### Computed elastic constant C44 and maximum zone-centre phonon frequency without LO shift of selected crystals of four elements

This table collects calculated elastic constant C44 and maximum zone-centre phonon frequency without LO shift for 10 crystals of four elements, obtained with PET-MAD-S 1.6 in UPET. The mean atomic mass was not calculated with the method above. It follows from the chemical formula.

| crystal | structure | C44 (GPa) | mean atomic mass (u) | max. phonon at Γ, no LO shift (cm⁻¹) |
|---|---|---|---|---|
| CdCuPF | P-6m2 | 12.6 | 56.5 | 332.61 |
| Mg3Be2Se4S | I-4m2 | 29.2 | 43.9 | 527.98 |
| CsNaGeBr6 | F-43m | 4.6 | 78.7 | 209.52 |
| AlGa4InP6 | P3m1 | 36.8 | 50.5 | 455.38 |
| Zr2Nb3C2N3 | I4mm | 101.7 | 52.7 | 603.89 |
| AlIn2Sb2P | P3m1 | 22.2 | 88.5 | 345.96 |
| CdSnTeSe | R3m | 0.7 | 109.4 | 142.74 |
| MgGeSeS | R3m | 22.5 | 52.0 | 266.22 |
| Re3MoTe4S4 | R3m | 28.7 | 107.8 | 391.43 |
| TaMoSiC | R3m | 107.1 | 79.2 | 644.87 |

TaMoSiC has the highest elastic constant C44 in the table, 107.1 GPa, and CdSnTeSe has the lowest, 0.7 GPa. As a tendency, the maximum zone-centre phonon frequency without LO shift increases with the elastic constant C44, so crystals with a higher elastic constant C44 mostly show a higher maximum zone-centre phonon frequency without LO shift. Compared with Mg3Be2Se4S, AlGa4InP6 has a higher elastic constant C44 (36.8 GPa against 29.2 GPa) but a lower maximum zone-centre phonon frequency without LO shift (455.38 cm⁻¹ against 527.98 cm⁻¹), which runs against the trend.